**A table of density, volume per atom and elastic constant C33 for crystals that contain cadmium**

We start with 9 crystals that contain cadmium. Their density, volume per atom and elastic constant C33 were calculated with PBE+D3 in CP2K 2026.2, and the table shows the results. The mean atomic mass, by contrast, is not a result of the calculations. It can be found from the formula.

```
crystal            density (g/cm³)  volume per atom (Å³)  mean atomic mass (u)  C33 (GPa)
CdZnS2 (P3m1)                  4.5                  22.5                 60.48      121.1
ZnCdSe2 (P3m1)                 5.4                  25.8                 83.93      102.7
Cd2Hg2SeS3 (P3m1)              6.2                  26.6                100.14       83.3
Cd5Hg2TeS6 (R3m)               5.6                  27.0                 91.66       83.5
Cd3TeSeS (P3m1)                5.4                  29.5                 95.98       76.5
ZnCdTe2 (P3m1)                 5.6                  32.0                108.25       83.0
CdHgBr4 (P-4m2)                5.2                  33.7                105.44       15.9
CdTe (wurtzite)                5.6                  35.3                120.00       65.9
CdHgI4 (P-4m2)                 5.4                  42.0                136.77       16.2
```

The elastic constant C33 is highest for CdZnS2 (121.1 GPa) and lowest for CdHgBr4 (15.9 GPa). A larger volume per atom and a lower elastic constant C33 tend to go together in these crystals, even if not every crystal fits the pattern. One exception is worth pointing out: Cd5Hg2TeS6 has a larger volume per atom than Cd2Hg2SeS3 (27.0 Å³ against 26.6 Å³), but its elastic constant C33 is higher, 83.5 GPa compared with 83.3 GPa. If we separate out the 3 crystals that contain zinc, their elastic constant C33 averages 102.3 GPa, against 56.9 GPa for the others.